# Data for crystals that contain aluminium: longitudinal speed of sound, mean nearest-neighbour distance, transverse speed of sound and formation energy

The table lists the longitudinal speed of sound, mean nearest-neighbour distance, transverse speed of sound and formation energy of 8 crystals that contain aluminium, calculated with MACE-MPA-0 in MACE.

```
crystal	longitudinal speed of sound (km/s)	mean nearest-neighbour distance (Å)	transverse speed of sound (km/s)	formation energy (eV/atom)
Al6NiPt2Ru3 (Cmmm)	6.0	2.5707	3.2	-0.84
Ti3V3Al2C4 (P3m1)	8.9	2.1847	5.2	-0.68
AlGa3Sb3As (Amm2)	4.2	2.5894	2.3	-0.21
Sc3AlN4 (C2/m)	10.0	2.1739	5.9	-1.71
YSc2Al2N5 (R-3m)	8.9	2.1842	5.2	-1.51
AlIn2Sb3 (P3m1)	3.7	2.7676	1.9	-0.12
Al2GaSbP2 (P3m1)	5.7	2.4216	3.1	-0.35
AlFePdRh (Pmmm)	5.3	2.6225	2.3	-0.51
```

The longitudinal speed of sound is highest for Sc3AlN4 and lowest for AlIn2Sb3, at 10.0 km/s and 3.7 km/s respectively. The table shows a broad positive relation between transverse speed of sound and longitudinal speed of sound: a higher transverse speed of sound usually accompanies a higher longitudinal speed of sound.